The density, elastic constant C44, maximum zone-centre phonon frequency without LO shift and Poisson's ratio of 9 crystals that contain lithium were calculated with PET-MAD-S 1.6 by means of UPET. The values are reported in the table below.

```
crystal     structure  density (g/cm³)  C44 (GPa)  max. phonon at Γ, no LO shift (cm⁻¹)  Poisson's ratio
LiAg4Sb2         R-3m             7.94          4                                 248.4            0.414
LiAg        CsCl type             6.11         30                                 319.0            0.356
Li3Ag           Fm-3m             3.23         21                                 352.6            0.350
Li2MoGeSe6        R-3             5.39         15                                 313.9            0.316
LiZnAlF6         P312             3.97         54                                 571.7            0.283
Ba2Li2CS        P-6m2             4.22         25                                 420.3            0.265
LiSbS2           R-3m             3.93         25                                 279.8            0.245
Li2VSbO6          R-3             4.84        121                                 832.7            0.233
NaLiTa2O4       P-3m1             9.31         71                                 645.5            0.206
```

The values of the elastic constant C44 extend from 4 GPa, obtained for LiAg4Sb2, up to 121 GPa, obtained for Li2VSbO6. A tendency is seen for the elastic constant C44 to increase with the maximum zone-centre phonon frequency without LO shift: crystals with a higher maximum zone-centre phonon frequency without LO shift mostly show a higher elastic constant C44. The tendency does not hold for Li3Ag and LiSbS2. Here Li3Ag has the higher maximum zone-centre phonon frequency without LO shift (352.6 cm⁻¹, against 279.8 cm⁻¹ for LiSbS2), but its elastic constant C44, 21 GPa, is lower than the 25 GPa found for LiSbS2. The mean elastic constant C44 is 18 GPa among the 3 crystals that contain silver and 52 GPa among the remaining ones.